Calculated ionisation energy, electron affinity and band gap of films with (11-20) faces

The following values of ionisation energy, electron affinity and band gap for 7 films with (11-20) faces are calculated, not measured. The calculations used revPBE as implemented in GPAW. All structures used here had previously been relaxed with r2SCAN.

```
crystal          crystal structure    film  ionisation energy (eV)  electron affinity (eV)  band gap (eV)
CaGaGeH(11-20)                P3m1   6.2 Å                    3.97                   3.602            0.4
CaCN2(11-20)                  R-3m   7.4 Å                    4.43                   1.413            3.0
GeSnTeSe(11-20)                R3m   8.4 Å                    4.56                   3.699            0.9
KYS2(11-20)                   R-3m   8.1 Å                    4.58                   2.006            2.6
MgCdS2(11-20)                 R-3m  15.2 Å                    5.02                   4.034            1.0
GaAlAs2(11-20)                 R3m   8.0 Å                    5.10                   3.945            1.2
MgCdSeS(11-20)                P3m1  12.5 Å                    5.79                   3.784            2.0
```

MgCdS2(11-20) has the largest electron affinity in the table, at 4.034 eV, while CaCN2(11-20) has the smallest, at 1.413 eV. The electron affinity and the ionisation energy tend to go up and down together across the table. Compare MgCdSeS(11-20) and MgCdS2(11-20): the ionisation energy is higher for MgCdSeS(11-20) (5.79 eV as opposed to 5.02 eV), yet the electron affinity of MgCdSeS(11-20) is smaller, at 3.784 eV against 4.034 eV. GeSnTeSe(11-20) and KYS2(11-20) are well matched in ionisation energy (4.56 eV, 4.58 eV) yet far apart in electron affinity (3.699 eV, 2.006 eV).